For 12 crystals of space group I-4 I calculated the band gaps with r2SCAN in VASP. The results are in the table that follows. All structures used here had already been relaxed with PBE. Mean atomic mass is fixed by the formula, so it is not a result of these calculations.

| crystal | mean atomic mass (u) | band gap (eV) |
|---|---|---|
| SiCO4 | 17 | 7.57 |
| ScPO4 | 23 | 5.77 |
| SnCO4 | 32 | 3.09 |
| ZrHfTi2O8 | 41 | 3.52 |
| LiScZrHfO6 | 42 | 3.50 |
| LiYZrHfO6 | 46 | 4.45 |
| LiLaZrHfO6 | 51 | 4.28 |
| InAgW2O8 | 60 | 1.15 |
| SrZrSnPbO6 | 60 | 3.81 |
| TaOsSb2O8 | 62 | 0.00 |
| Al5Sb4As | 70 | 1.57 |
| Ag2SnPbSe4 | 107 | 0.71 |

Sorting the table by mean atomic mass puts most crystals in roughly the reverse order by band gap, so a higher mean atomic mass usually means a smaller band gap. One exception is LiLaZrHfO6: its mean atomic mass is higher than that of SnCO4 (51 u against 32 u), yet its band gap is larger (4.28 eV against 3.09 eV). No crystal in the table exceeds SiCO4 in band gap (7.57 eV), and none falls below TaOsSb2O8 (0.00 eV).